Here we give the minimum direct gap, mean nearest-neighbour distance and density for 10 crystals that contain titanium. These are calculated values, obtained with TPSS in VASP 6.6.1. The mean atomic mass depends only on the formula, so it is not a result of the calculations.

| crystal | minimum direct gap (eV) | mean nearest-neighbour distance (Å) | mean atomic mass (u) | density (g/cm³) |
|---|---|---|---|---|
| Ba2HfTiO6 (Fm-3m) | 2.445 | 2.191 | 59.7 | 7.204 |
| Ba2TiSnO6 (Amm2) | 2.631 | 2.147 | 53.7 | 6.529 |
| HfTiO4 (I4_1md) | 2.550 | 1.983 | 48.4 | 6.919 |
| ZrTiSn2O6 (Fm-3m) | 1.771 | 2.150 | 47.3 | 5.957 |
| BaTiO3 (P4mm) | 2.066 | 2.134 | 46.6 | 5.956 |
| BaSrZrTiO6 (Pmm2) | 2.545 | 2.134 | 46.0 | 5.583 |
| Zr2HfTiO8 (P1) | 2.922 | 2.032 | 44.7 | 6.556 |
| BaCaZrTiO6 (F-43m) | 2.490 | 2.162 | 41.2 | 5.134 |
| SrCaZrTiO6 (F-43m) | 2.527 | 2.144 | 36.3 | 4.628 |
| SrCaTi2O6 (I-42m) | 2.263 | 2.076 | 31.9 | 4.520 |

At the two ends of the density range stand Ba2HfTiO6, at the top with 7.204 g/cm³, and SrCaTi2O6, at the bottom with 4.520 g/cm³. In this set, a higher density generally comes with a higher mean atomic mass, although the relation is not strict. Zr2HfTiO8 goes against the trend when set beside ZrTiSn2O6. Its density is higher, 6.556 g/cm³ against 5.957 g/cm³, while its mean atomic mass is lower, 44.7 u against 47.3 u. One might expect ZrTiSn2O6 to be denser than Zr2HfTiO8, since its atoms are heavier. They also take up more room, however (13.17 Å³ per atom against 11.33 Å³), and this outweighs the extra mass. Averaged over the 3 crystals that contain calcium, the density is 4.761 g/cm³. For the remaining crystals the mean is 6.386 g/cm³.